We consider here 14 films that contain aluminium, whose ionisation energy and band gap were computed with RPBE in VASP and are listed in the table that follows. All structures had been relaxed beforehand at the PBE level.

| crystal | crystal structure | film | ionisation energy (eV) | band gap (eV) |
|---|---|---|---|---|
| Sc4AlInN6(010) | Cmmm | 13.4 Å | 3.63 | 0.45 |
| AlInCu2O4(010) | C2/m | 7.7 Å | 4.46 | 0.28 |
| AlIn2SbAs2(100) | Imm2 | 6.5 Å | 4.78 | 0.37 |
| GaAlSb2(11-20) | R3m | 4.4 Å | 4.91 | 1.22 |
| AlGaInAs3(010) | Imm2 | 8.3 Å | 4.94 | 1.13 |
| AlGa2As3(100) | Imm2 | 10.2 Å | 4.99 | 0.90 |
| Al2Ga3As5(100) | Imm2 | 8.1 Å | 5.06 | 1.21 |
| AlIn2AsP2(010) | Imm2 | 12.4 Å | 5.10 | 1.31 |
| AlInAsP(11-20) | P3m1 | 10.3 Å | 5.14 | 1.30 |
| AlGa2N3(11-20) | P3m1 | 4.8 Å | 5.25 | 1.31 |
| AlInCdO4(11-20) | R3m | 8.4 Å | 5.66 | 1.21 |
| YAlO3(11-20) | R-3c | 10.6 Å | 6.30 | 4.06 |
| AlInO3(11-20) | R3c | 10.4 Å | 6.45 | 1.83 |
| Al2O3(100) | C2/m | 11.6 Å | 6.79 | 4.32 |

In most cases, the crystal with the larger band gap of a given pair is also the one with the higher ionisation energy. The tendency does not hold for AlIn2AsP2(010) and AlInCdO4(11-20). Although the band gap of AlIn2AsP2(010) is larger (1.31 eV as against 1.21 eV), its ionisation energy of 5.10 eV is lower than the 5.66 eV of AlInCdO4(11-20).